The following table contains calculated values: the minimum direct gap and effective electron mass of 9 crystals that contain lithium, obtained with mBJ in VASP. The geometries entering these calculations come from an earlier relaxation with HSE06. The mean atomic mass is included for reference. It is derived from the formula, not from the calculations.

```
crystal           mean atomic mass (u)  minimum direct gap (eV)  electron mass (mₑ)
LiAl2AgS4 (I-4)                  37.13                    4.064               0.342
LiAl2AgSe4 (I-4)                 60.58                    3.185               0.262
LiScO2 (R-3m)                    20.97                    6.223               1.742
Li8GeSnO8 (Amm2)                 20.83                    5.282               0.776
Li8ZrSnO8 (Amm2)                 21.86                    5.184               0.893
Li8SnPbO8 (Amm2)                 28.30                    3.492               0.823
Li8SiSnO8 (Amm2)                 18.35                    5.353               0.840
LiAl2AgTe4 (I-4)                 84.90                    2.642               0.248
Li8TiSnO8 (Amm2)                 19.45                    5.357               0.999
```

The effective electron mass is largest for LiScO2, at 1.742 mₑ, and smallest for LiAl2AgTe4, at 0.248 mₑ. A tendency can be seen in the table: a larger minimum direct gap mostly comes with a larger effective electron mass. Compare LiAl2AgS4 with Li8SnPbO8. The minimum direct gap is larger for LiAl2AgS4 (4.064 eV, against 3.492 eV), while the effective electron mass of LiAl2AgS4 is smaller (0.342 mₑ, against 0.823 mₑ). For the 6 crystals that contain oxygen, the effective electron mass averages 1.012 mₑ, against 0.284 mₑ for the other crystals. Along LiAl2AgS4 0.342 mₑ, LiAl2AgSe4 0.262 mₑ, LiAl2AgTe4 0.248 mₑ, where one element descends its group, the effective electron mass falls steadily.